The values below are mean nearest-neighbour distance and density of 14 crystals of three elements, computed with PET-OMAD-S as implemented in UPET 0.3.1. The column for mean atomic mass is derived from the formula alone.

```
crystal   structure  mean nearest-neighbour distance (Å)  density (g/cm³)  mean atomic mass (u)
ScTaGa2        Pmm2                               2.7920            8.572                 91.34
TiGaAu2     Heusler                               2.7623           13.088                127.88
YAl2Si2       P-3m1                               2.5782            3.374                 39.81
MgBeSe2       P-4m2                               2.3373            3.752                 47.81
Sr6ZrO8       Fm-3m                               2.3382            4.839                 49.66
Cd2SeS         R-3m                               2.7419            6.629                 83.96
Mg6BiAs3         Cm                               2.6728            4.213                 57.96
Al2BiAs         R3m                               2.5385            5.174                 84.47
Zn2CdSb2      P-3m1                               2.7814            6.935                 97.34
HfNb2C3        Immm                               2.2372            9.739                 66.72
InAuSb2        P3m1                               2.6968            7.420                138.83
Ge4Te3Se       C2/m                               2.8641            6.344                 94.04
GaIn3N4        P3m1                               2.0747            6.731                 58.78
TiPO4          Cmcm                               1.6155            3.721                 23.81
```

Crystals with a higher mean atomic mass mostly have a higher density as well, though not without exception. The tendency does not hold for Ge4Te3Se and HfNb2C3. With 94.04 u against 66.72 u, Ge4Te3Se leads in mean atomic mass, while its density of 6.344 g/cm³ is lower than the 9.739 g/cm³ of HfNb2C3. Although Ge4Te3Se has heavier atoms than HfNb2C3, its density is lower. Its volume per atom of 24.61 Å³, compared with 11.38 Å³ for HfNb2C3, accounts for this, as density equals mean atomic mass over volume per atom. Of all entries, TiGaAu2 has the highest density, 13.088 g/cm³, and YAl2Si2 the lowest, 3.374 g/cm³. The 3 crystals that contain gallium have a mean density of 9.464 g/cm³, the others a mean of 5.649 g/cm³.